### Films with (100) faces, electron affinity, band gap and ionisation energy

This page lists the electron affinity, band gap and ionisation energy of 10 films with (100) faces. I calculated all values with WC in Quantum ESPRESSO. Structure relaxation was done earlier with PBE, and I kept those structures here.

| crystal | crystal structure | film | electron affinity (eV) | band gap (eV) | ionisation energy (eV) |
|---|---|---|---|---|---|
| GeO2(100) | rutile | 6.7 Å | 6.34 | 2.115 | 8.46 |
| Zr3Sn2O10(100) | – | 9 Å, Sn at the surface | 5.23 | 0.577 | 5.81 |
| TiO2(100) | C2/m | 17.6 Å | 4.75 | 2.712 | 7.47 |
| TiSiO4(100) | Cmmm | 6.3 Å | 4.72 | 3.089 | 7.80 |
| Zr3Ti2O10(100) | – | 9 Å, Ti at the surface | 4.33 | 1.686 | 6.02 |
| Cd2HgTe3(100) | I-4m2 | 9.4 Å | 4.21 | 0.988 | 5.20 |
| In2AsP(100) | Pmn2_1 | 8.6 Å | 4.11 | 0.950 | 5.06 |
| Pb2SeS(100) | Pmmn | 8.6 Å | 3.50 | 1.214 | 4.71 |
| ZrO2(100) | – | 9 Å, Zr at the surface | 2.19 | 2.902 | 5.09 |
| Zr3Hf2O10(100) | – | 9 Å, Hf at the surface | 2.00 | 3.096 | 5.10 |

The highest ionisation energy in the table belongs to GeO2(100) (8.46 eV), the lowest to Pb2SeS(100) (4.71 eV). On the whole, electron affinity rises with ionisation energy in this table, with some exceptions. TiSiO4(100) does not fit the trend. Compared with Zr3Sn2O10(100), its ionisation energy is higher (7.80 eV against 5.81 eV), while its electron affinity is smaller (4.72 eV against 5.23 eV). Zr3Hf2O10(100) and In2AsP(100) likewise do not fit. Of the two, Zr3Hf2O10(100) has the higher ionisation energy, 5.10 eV as opposed to 5.06 eV, yet I get an electron affinity of 2.00 eV for Zr3Hf2O10(100), which is smaller than the 4.11 eV of In2AsP(100).